# Crystals of space group I-4m2 that contain nitrogen: formation energy, volume per atom and density

This file holds formation energy, volume per atom and density for 9 crystals of space group I-4m2 that contain nitrogen. The values come from PBEsol calculations run in VASP 6.6.1. Unlike the other values, the mean atomic mass does not come from the calculations. It is fixed by the formula.

```
crystal,formation energy (eV/atom),volume per atom (Å³),density (g/cm³),mean atomic mass (u)
La3Ti2N3O4,-2.6402,13.040,6.6,51.54
B7PN6,-1.0077,6.555,3.5,13.62
Sc5Sb2N7,-0.9480,15.271,4.4,40.45
Al2InB5N8,-0.7351,8.118,4.3,20.93
Ga5SbN4,-0.3280,14.296,6.1,52.64
B7Sb2N5,-0.2450,9.207,5.0,27.80
GaIn4As4N,-0.0776,24.092,5.8,84.27
In5As4N,-0.0522,25.133,5.9,88.78
Al2InSb5N8,0.2910,15.471,6.0,55.60
```

As a rule of thumb, a higher formation energy comes with a higher mean atomic mass in this table. Some crystals do not follow it. Al2InB5N8 is an exception. Its formation energy is higher than that of La3Ti2N3O4 (−0.7351 eV/atom against −2.6402 eV/atom). Yet its mean atomic mass is lower: 20.93 u against 51.54 u. The highest formation energy belongs to Al2InSb5N8 (0.2910 eV/atom). The lowest formation energy belongs to La3Ti2N3O4 (−2.6402 eV/atom).

The calculations cannot tell whether each crystal can be made. Some of them are known only from calculations.